## Computed values of minimum direct gaps for crystals that contain silicon

I used Quantum ESPRESSO with WC to calculate the minimum direct gaps of 11 crystals that contain silicon. The table collects the results. The structures used here were relaxed beforehand with PBE. I did not calculate the mean atomic mass. It follows directly from the formula of each crystal.

```
crystal            minimum direct gap (eV)  mean atomic mass (u)
SiO2 (P6_322)                          5.6                 20.03
Si3N4 (Fd-3m)                          3.3                 20.04
MgSiN2 (Pna2_1)                        4.3                 20.10
TiSi2O6 (C2/c)                         3.4                 22.23
Si5GeN8 (R-3m)                         2.2                 23.22
Si3GeO8 (Cmmm)                         3.5                 23.74
Si2GeSnO8 (C2)                         3.3                 31.29
SnSiO4 (P2)                            2.6                 35.13
Zn2SiGeN4 (P2_1)                       2.4                 35.94
HfSi2SnO8 (I-4m2)                      2.5                 40.11
MgSiAs2 (Pna2_1)                       1.4                 50.56
```

In most pairs of crystals, the one with the larger minimum direct gap has the lower mean atomic mass. The tendency does not hold for SnSiO4 and Si5GeN8. The minimum direct gap of SnSiO4 is larger (2.6 eV against 2.2 eV), but its mean atomic mass (35.13 u) is higher than that of Si5GeN8 (23.22 u). I find another exception in Si3GeO8 versus Si3N4. The minimum direct gap is larger for Si3GeO8, 3.5 eV against 3.3 eV, but the mean atomic mass of Si3GeO8 (23.74 u) is higher than that of Si3N4 (20.04 u).